For 13 crystals of space group C222 that contain oxygen, the volume per atom, lattice parameter c and band gap were calculated with LDA in VASP, and the results are collected in the table.

| crystal | volume per atom (Å³) | c (Å) | band gap (eV) |
|---|---|---|---|
| Ge2SnO6 | 17.92 | 6.10 | 2.620 |
| TiGe2O6 | 17.35 | 6.02 | 4.117 |
| ZrSi2O6 | 16.91 | 5.98 | 4.852 |
| Si2SnO6 | 15.95 | 5.85 | 3.294 |
| Nb3WO8 | 11.14 | 5.61 | 0.000 |
| NbW3O8 | 10.70 | 5.59 | 0.000 |
| Zr2HfTiO8 | 13.12 | 5.53 | 2.996 |
| TiSn3O8 | 12.93 | 5.52 | 2.760 |
| ZrHfTi2O8 | 12.40 | 5.45 | 2.232 |
| HfTi3O8 | 11.69 | 5.37 | 2.242 |
| Ti3SnO8 | 11.76 | 5.35 | 2.388 |
| NbV3O8 | 10.97 | 5.32 | 0.000 |
| ZrHfSi2O8 | 11.10 | 5.21 | 3.695 |

- Crystals with a larger volume per atom tend to have a larger lattice parameter c as well.
- Ti3SnO8 and NbW3O8 go against this tendency. The volume per atom of Ti3SnO8 is larger (11.76 Å³ against 10.70 Å³), while its lattice parameter c is smaller: 5.35 Å against 5.59 Å.
- On average, the lattice parameter c is 5.39 Å for the 4 crystals that contain hafnium and 5.70 Å for the rest.